Crystals of space group I4/m that contain oxygen: minimum direct gap, effective hole mass and formation energy

Calculations with PBEsol in VASP give the minimum direct gap, effective hole mass and formation energy of the 7 crystals of space group I4/m that contain oxygen listed here.

| crystal | minimum direct gap (eV) | hole mass (mₑ) | formation energy (eV/atom) |
|---|---|---|---|
| Ba2VBiO6 | 0.9 | 0.31 | -2.385 |
| Sc2ZnGeO6 | 1.8 | 0.96 | -2.341 |
| Sr2NbBiO6 | 2.1 | 0.43 | -2.557 |
| La2AlBiO6 | 2.5 | 2.78 | -2.726 |
| HfSnO3 | 1.5 | 1.05 | -2.585 |
| PbTiO3 | 2.2 | 1.15 | -2.402 |
| NbPb2BiO6 | 1.6 | 0.43 | -1.724 |

The effective hole mass ranges from 0.31 mₑ for Ba2VBiO6 to 2.78 mₑ for La2AlBiO6. Crystals with a larger effective hole mass tend to have a larger minimum direct gap as well. The trend does not hold everywhere. Compared with Sr2NbBiO6, HfSnO3 has a larger effective hole mass (1.05 mₑ against 0.43 mₑ), but its minimum direct gap is smaller (1.5 eV against 2.1 eV).